Below are 15 point defects in crystals that contain selenium. For each, the substitution energy and distance to the site's neighbours were calculated. The calculations used MACE-MPA-0 in MACE.

| crystal | crystal structure | defect | substitution energy (eV) | mean distance to neighbours (Å) |
|---|---|---|---|---|
| BiSbSe3 | – | Ti-doped, sheet, cell of 20 atoms | -1.5 | 2.67 |
| TiSe2 | – | Hf-doped, sheet, cell of 36 atoms | -0.6 | 2.66 |
| GeSb2Te3Se | – | I-doped, sheet, cell of 28 atoms | -0.6 | 3.04 |
| TaMoSe4 | – | Cl-doped, sheet, cell of 36 atoms | -0.4 | 2.54 |
| TaSe2 | – | Nb-doped, sheet, cell of 36 atoms | -0.3 | 2.68 |
| ZrSe2 | – | Sc-doped, sheet, cell of 36 atoms | 0.1 | 2.75 |
| ZrHfTaSe6 | – | I-doped, sheet, cell of 27 atoms | 0.2 | 3.03 |
| Cu2GeSe3 | Imm2 | As-doped, cell of 30 atoms | 0.8 | 2.38 |
| VSe2 | – | Al-doped, sheet, cell of 36 atoms | 0.8 | 2.50 |
| Cd3Se2S | R3 | As-doped, cell of 24 atoms | 1.3 | 2.62 |
| Cd6SeS5 | P-3m1 | P-doped, cell of 36 atoms | 1.6 | 2.71 |
| W2MoSe2S4 | – | Sb-doped, sheet, cell of 27 atoms | 1.6 | 2.80 |
| Mg2Cd4SeS5 | P3m1 | In-doped, cell of 36 atoms | 1.8 | 2.61 |
| ZnGa2Se4 | I-4 | Sb-doped, +3% biaxial strain in the (001) plane, cell of 35 atoms | 1.8 | 2.83 |
| GaSe | – | Bi-doped, sheet, cell of 36 atoms | 1.9 | 2.70 |

The distance to the site's neighbours and the substitution energy are not clearly related here. In distance to the site's neighbours, I-doped GeSb2Te3Se leads the table with 3.04 Å. As-doped Cu2GeSe3 comes last with 2.38 Å. The distance to the site's neighbours is almost equal for Nb-doped TaSe2 (2.68 Å) and Bi-doped GaSe (2.70 Å). The substitution energy is not: -0.3 eV for Nb-doped TaSe2, 1.9 eV for Bi-doped GaSe.